### Crystals that contain tantalum: Debye temperature and shear modulus

The table lists Debye temperature and shear modulus for 14 crystals that contain tantalum. All values were calculated at the MACE-MPA-0 level with MACE.

```
crystal                    elastic Debye temperature (K)  shear modulus (GPa)
ZrTaPb2O6 (P4/mmm)                                343.91                 56.8
TaNbSiC (P4/mmm)                                  458.15                103.2
Ta2NbMoC4 (C2/m)                                  607.97                187.1
Ti3TaNbRu5 (Pm)                                   314.77                 54.3
TiTaO4 (P-42_1m)                                  488.13                 76.9
Ta2NbCN2 (Pm)                                     393.38                 83.1
TaNbMo6 (P4/mmm)                                  404.79                101.9
TaPbO3 (cubic perovskite)                         335.86                 60.9
TaVN (Cm)                                         407.64                 88.0
TaMo (CsCl type)                                  311.84                 77.4
Ta2NbSiC2 (I4mm)                                  404.64                 85.8
ScTaGa2Ni2 (Pmc2_1)                               311.17                 46.8
TaCo3Ru3W (P4mm)                                  439.12                128.7
Li2TaPO6 (R3)                                     714.54                120.7
```

Among the crystals listed, Debye temperature is highest for Li2TaPO6 and lowest for ScTaGa2Ni2, with 714.54 K and 311.17 K respectively. A higher Debye temperature mostly goes with a higher shear modulus. TiTaO4 and TaNbMo6 do not follow this tendency. The Debye temperature of TiTaO4 is higher (488.13 K vs. 404.79 K), yet its shear modulus is lower than that of TaNbMo6 (76.9 GPa vs. 101.9 GPa).